**Data brief: net spin moment per atom and band gap of crystals of three elements**

For 10 crystals of three elements, the net spin moment per atom and band gap were calculated with r2SCAN+rVV10 using the unnamed code. The results are tabulated below. The calculations used structures relaxed beforehand with PBE+D3(BJ). No calculation was needed for the mean atomic mass, which followed from the formula.

| crystal | net moment per atom (μB) | band gap (eV) | mean atomic mass (u) |
|---|---|---|---|
| MnBi2Te4 (R-3m) | 0.714 | 0.525 | 140.47 |
| MnPbI4 (R-3m) | 0.833 | 2.119 | 128.29 |
| TiCrI6 (R3) | 0.500 | 0.000 | 107.66 |
| Ni2CuI6 (C2/m) | 0.500 | 0.000 | 104.70 |
| RuBiO3 (R-3) | 0.200 | 0.289 | 71.61 |
| VWS4 (P-6m2) | 0.154 | 0.000 | 60.50 |
| VBrO (Pmmn) | 0.667 | 0.161 | 48.95 |
| Zn3Cu5O8 (P4mm) | 0.066 | 0.000 | 40.12 |
| FeCoO4 (P2/m) | 0.500 | 0.000 | 29.80 |
| LiV2O5 (Pmmn) | 0.125 | 0.359 | 23.60 |

The largest net spin moment per atom in the table belonged to MnPbI4 (0.833 μB), the smallest to Zn3Cu5O8 (0.066 μB). Crystals with a larger net spin moment per atom mostly had a higher mean atomic mass as well.

FeCoO4 (net spin moment per atom 0.500 μB, mean atomic mass 29.80 u) and VWS4 (net spin moment per atom 0.154 μB, mean atomic mass 60.50 u) did not fit: the crystal with the larger net spin moment per atom had the lower mean atomic mass. For the 3 entries that contain iodine, the mean net spin moment per atom came to 0.611 μB. For the others it came to 0.347 μB.